### Calculated density of states near the Fermi level and mean nearest-neighbour distance of films with (0001) faces

The table lists the density of states near the Fermi level and mean nearest-neighbour distance of 15 films with (0001) faces, calculated with PBE in VASP.

```
crystal      crystal structure                     film  DOS within 0.2 eV of the Fermi level (states/eV per atom)  mean nearest-neighbour distance (Å)
Ni(0001)                   hcp                    6.1 Å                                                      2.139                                2.471
Rh3Mo(0001)           P6_3/mmc                    4.4 Å                                                      1.390                                2.536
Zr(0001)                P6/mmm                   11.5 Å                                                      1.232                                2.992
Cs(0001)                   hcp                    4.4 Å                                                      1.106                                5.552
Hf3Sb(0001)           P6_3/mmc                    7.7 Å                                                      1.098                                3.054
W3Mo(0001)                R-3m                    3.7 Å                                                      1.056                                2.477
Co3W(0001)            P6_3/mmc                    6.1 Å                                                      0.994                                2.480
Re(0001)              P6_3/mmc                    4.5 Å                                                      0.929                                2.589
RuMo(0001)                   –   9 Å, Mo at the surface                                                      0.917                                2.644
NbMo2(0001)          CdI2 type                   11.2 Å                                                      0.904                                2.650
CrW4(0001)                R-3m                   13.5 Å                                                      0.710                                2.617
NbSi2(0001)             P6_222                    4.4 Å                                                      0.616                                2.585
MgAl2(0001)          CdI2 type                   21.5 Å                                                      0.430                                2.920
Mg3Au(0001)                  –  13 Å, Mg at the surface                                                      0.339                                2.770
Au(0001)                   hcp                   12.2 Å                                                      0.316                                2.922
```

The mean nearest-neighbour distance ranges from 2.471 Å for Ni(0001) to 5.552 Å for Cs(0001). In this set of crystals, the density of states near the Fermi level does not follow the mean nearest-neighbour distance in any clear way. Although the mean nearest-neighbour distance of Ni(0001) (2.471 Å) is close to that of W3Mo(0001) (2.477 Å), their density of states near the Fermi level differs markedly: 2.139 states/eV per atom against 1.056 states/eV per atom.